# Effective hole mass and formation energy across crystals that contain sodium

Each of the 14 crystals that contain sodium below appears with its effective hole mass and formation energy. The values come from calculations with r2SCAN+rVV10 in VASP.

| crystal | structure | hole mass (mₑ) | formation energy (eV/atom) |
|---|---|---|---|
| Na2Se2S | Cmc2_1 | 1.3 | -0.79 |
| NaReO4 | I4_1/amd | 2.4 | -1.87 |
| Na2AlGaS4 | I-4 | 0.7 | -1.32 |
| Na2Cu2TeSe | P4mm | 0.3 | -0.64 |
| NaScSn2O6 | P4/mmm | 1.5 | -2.14 |
| NaYSn2O6 | P4/mmm | 1.6 | -2.36 |
| NaTlO2 | R-3m | 1.1 | -1.31 |
| Na2NbSbO6 | R-3 | 3.1 | -2.29 |
| NaLiTa2O6 | Amm2 | 1.6 | -2.91 |
| NaTlS2 | R-3m | 0.8 | -0.75 |
| Na4Se5S | Cm | 1.2 | -0.79 |
| Na2TaNbO6 | C2 | 2.5 | -2.83 |
| Na2S3 | Cmc2_1 | 1.7 | -0.88 |
| Na2CaH2Cl2 | P4/mmm | 1.2 | -1.29 |

The effective hole mass and the formation energy mostly move in opposite directions in this table. Na2Se2S and Na2AlGaS4 run against this trend: Na2Se2S has the larger effective hole mass (1.3 mₑ against 0.7 mₑ), yet its formation energy is higher, -0.79 eV/atom against -1.32 eV/atom. The comparison of Na2NbSbO6 with NaLiTa2O6 gives a further counterexample. Here Na2NbSbO6 has the larger effective hole mass (3.1 mₑ against 1.6 mₑ), and its formation energy nonetheless is higher (-2.29 eV/atom against -2.91 eV/atom). The effective hole mass ranges from 0.3 mₑ for Na2Cu2TeSe to 3.1 mₑ for Na2NbSbO6. A mean effective hole mass of 2.0 mₑ characterizes the 7 crystals that contain oxygen, while the remaining crystals average 1.0 mₑ.